For 10 sheets that contain gallium, the table gives energy above the bulk and layer spacing as calculated with PET-OMat-S+D3(BJ) in UPET 0.3.1.

| crystal | form | energy above the bulk (J/m²) | layer spacing (Å) |
|---|---|---|---|
| AlGaIn2Se6 | 2 layers | 0.296 | 6.012 |
| Ga3In3Te4Se2 | 2 layers | 0.288 | 7.436 |
| Ga6SeS5 | 2 layers | 0.295 | 7.745 |
| Ga2SeS | 4 layers | 0.307 | 7.788 |
| Ga2TeSe | 3 layers | 0.321 | 8.059 |
| Ga4Te2SeS | 3 layers | 0.305 | 8.085 |
| GaIn3Se3S | 3 layers | 0.317 | 8.151 |
| GaIn5Se4S2 | 2 layers | 0.313 | 8.195 |
| Ga3P3H2 | 2 layers | 0.347 | 10.692 |
| Ga3TlGe4Te4 | 2 layers | 0.326 | 11.705 |

In most cases, the energy above the bulk is higher where the layer spacing is larger. Against the trend, the energy above the bulk of GaIn5Se4S2 (0.313 J/m²) is lower than that of Ga2TeSe (0.321 J/m²), even though the layer spacing of GaIn5Se4S2 is larger, 8.195 Å against 8.059 Å. A mean layer spacing of 7.449 Å belongs to the 4 crystals that contain indium. For the remaining crystals it is 9.012 Å. Of the crystals in the table, Ga3TlGe4Te4 has the largest layer spacing, 11.705 Å, and AlGaIn2Se6 the smallest layer spacing, 6.012 Å.